## A survey of crystals that contain gallium: computed volume per atom and formation energy

The following table reports calculated values of the volume per atom and formation energy for 12 crystals that contain gallium, obtained at the PBE level in VASP 6.6.1. Mean atomic masses are included for reference and follow from the formulas rather than from any calculation. The volumes reported here come from PBE, which usually gives values slightly larger than measured and therefore densities that are slightly too low.

\begin{tabular}{lrrr}
\hline
crystal & volume per atom (Å³) & mean atomic mass (u) & formation energy (eV/atom) \\
\hline
LiGaO2 (P4\_12\_12) & 11.61 & 27.17 & -2.024 \\
ScGaBN3 (P3m1) & 10.82 & 27.92 & -0.597 \\
Al2GaInO6 (R32) & 10.21 & 33.45 & -2.269 \\
Al2Ga3P5 (R3m) & 20.86 & 41.80 & -0.504 \\
AlGa4P5 (Cm) & 20.87 & 46.07 & -0.463 \\
YGaInN3 (Imm2) & 12.64 & 52.58 & -0.405 \\
GaCuSi (P-43m) & 16.34 & 53.78 & 0.092 \\
NdGa6Fe6 (Immm) & 14.54 & 69.05 & -0.282 \\
Ga2In2SbP3 (Amm2) & 25.84 & 72.97 & -0.203 \\
AlGaBSb3 (P3m1) & 26.08 & 78.80 & 0.189 \\
Al5Ga3Au4 (P-43m) & 18.78 & 94.33 & -0.353 \\
Y2GaSn2Sb (Amm2) & 25.96 & 101.12 & -0.563 \\
\hline
\end{tabular}

The largest volume per atom in the set belongs to AlGaBSb3 (26.08 Å³), and the smallest to Al2GaInO6 (10.21 Å³). On the whole, the mean atomic mass and the volume per atom rise together: where the mean atomic mass is higher, the volume per atom is usually larger too. A counterexample is provided by NdGa6Fe6, whose mean atomic mass is higher than that of Al2Ga3P5 (69.05 u against 41.80 u) while its volume per atom is smaller (14.54 Å³ against 20.86 Å³). Likewise, Al2GaInO6 has a higher mean atomic mass than LiGaO2, with 33.45 u against 27.17 u, but its volume per atom of 10.21 Å³ is nonetheless smaller than that of LiGaO2, which is 11.61 Å³.